For each of 15 selenium interstitials, the table shows the defect formation energy and maximum shift of a host atom. These are calculated values (PBE+D3(BJ), VASP).

\begin{tabular}{lrrrr}
\hline
crystal & crystal structure & defect & defect formation energy (eV) & max. shift of a host atom (Å) \\
\hline
Sn2SeS3 & C2/m & Se interstitial, cell of 25 atoms & 1.7 & 2.06 \\
PtSe2 & CdI2 type & Se interstitial, cell of 28 atoms & 3.7 & 1.98 \\
In4Se3S & P3m1 & Se interstitial, cell of 33 atoms & 1.9 & 1.68 \\
Mo2SeS3 & P-3m1 & Se interstitial, cell of 37 atoms & 2.2 & 1.58 \\
HfSn2Se6 & C2/m & Se interstitial, cell of 28 atoms & 0.9 & 1.45 \\
Sb4Te4SeS & Pm & Se interstitial, cell of 31 atoms & 1.2 & 1.36 \\
In2SeS & R3m & Se interstitial, cell of 29 atoms & 1.4 & 1.27 \\
Zr2Te3Se & P3m1 & Se interstitial, cell of 25 atoms & 0.6 & 1.23 \\
Hf4Te5Se3 & P3m1 & Se interstitial, cell of 37 atoms & 1.6 & 1.18 \\
NaSbTeSe & Pmn2\_1 & Se interstitial, cell of 33 atoms & 1.0 & 1.17 \\
Pt2TeSeS2 & Pm & Se interstitial, cell of 25 atoms & 2.4 & 0.62 \\
ZrHfTe2Se2 & Pm & Se interstitial, cell of 25 atoms & 1.8 & 0.46 \\
ZrTeSe & P3m1 & Se interstitial, cell of 28 atoms & 1.7 & 0.45 \\
Pt2Sn2Se7S & P3m1 & Se interstitial, cell of 37 atoms & 1.7 & 0.34 \\
MoSe2 & P6\_3/mmc & Se interstitial, cell of 25 atoms & 3.9 & 0.31 \\
\hline
\end{tabular}

By defect formation energy, the Se interstitial in MoSe2 comes out on top with 3.9 eV and the Se interstitial in Zr2Te3Se at the bottom with 0.6 eV. The defect formation energy does not follow the maximum shift of a host atom in any clear way. In the table, 3 crystals contain platinum. Their mean defect formation energy is 2.6 eV, compared with 1.7 eV for the rest. Defect energies refer to neutral defects, with atoms exchanged with the pure elements.